# Density of states at the Fermi level, mean nearest-neighbour distance and net spin moment per atom of crystals that contain cobalt

For 6 crystals that contain cobalt, the density of states at the Fermi level, mean nearest-neighbour distance and net spin moment per atom were obtained from PBE calculations carried out in the unnamed code, and the results are compiled below.

```
crystal               DOS at the Fermi level (states/eV per atom)  mean nearest-neighbour distance (Å)  net moment per atom (μB)
Fe5Co3Ni2 (Cmmm)                                            1.062                               2.4567                       2.0
FeCo4Pt3 (I4/mmm)                                           1.191                               2.6346                       1.4
Fe2Co2Ni (I4mm)                                             0.842                               2.4726                       1.8
Fe5Co2Pd3 (P4/mmm)                                          0.814                               2.5512                       1.9
MnFe2Co2NiPdPt (R3m)                                        1.185                               2.5230                       1.7
Cd4Co3 (C2/m)                                               0.577                               2.5654                       0.5
```

The net spin moments per atom range from 0.5 μB for Cd4Co3 to 2.0 μB for Fe5Co3Ni2. Crystals with a larger net spin moment per atom tend to show a smaller mean nearest-neighbour distance. An exception is provided by FeCo4Pt3 and Cd4Co3: FeCo4Pt3 has the larger net spin moment per atom (1.4 μB against 0.5 μB), yet its mean nearest-neighbour distance is larger (2.6346 Å against 2.5654 Å). When the crystals are divided according to whether they contain nickel, mean net spin moments per atom of 1.8 μB (for the 3 that do) and 1.3 μB (for the others) are obtained.